# Reading a table of point defects in crystals that contain oxygen: maximum atomic spin moment and gap between filled and empty levels

For this exercise we take 7 point defects in crystals that contain oxygen and tabulate their maximum atomic spin moment and gap between filled and empty levels. Every value was calculated with HSE06@PBE, using GPAW 26.7.0. All geometries were taken from earlier relaxations with PBE.

```
crystal  crystal structure                                                                 defect  max. spin moment of an atom (μB)  gap between filled and empty levels (eV)
TaNbO5              Pmc2_1                                                                   5% N                             0.267                                       2.6
SnSiO4                Cmmm                         6.25% N, +3% biaxial strain in the (010) plane                             0.311                                       2.9
MgO2                  Pa-3                                                               12.5% Cl                             0.361                                       2.7
YNbO4                 P2_1                                           Nb vacancy, cell of 23 atoms                             0.374                                       1.9
ZrHfO4               P-4m2  Zr vacancy, +2.4% biaxial strain in the (001) plane, cell of 23 atoms                             0.398                                       1.6
Al2O3                 C2/m                                             Zr-doped, cell of 30 atoms                             0.504                                       1.4
CaWO4               I4_1/a                                       H interstitial, cell of 25 atoms                             0.667                                       1.9
```

As a general tendency, where the maximum atomic spin moment is larger, the gap between filled and empty levels is smaller. Compare the H interstitial in CaWO4 with the Zr vacancy in ZrHfO4: the H interstitial in CaWO4 has the larger maximum atomic spin moment, 0.667 μB as against 0.398 μB, and yet its gap between filled and empty levels (1.9 eV) is larger than that of the Zr vacancy in ZrHfO4 (1.6 eV). No crystal in the table exceeds the gap between filled and empty levels of SnSiO4 with 6.25% N, which is 2.9 eV, and none falls below that of Zr-doped Al2O3, which is 1.4 eV.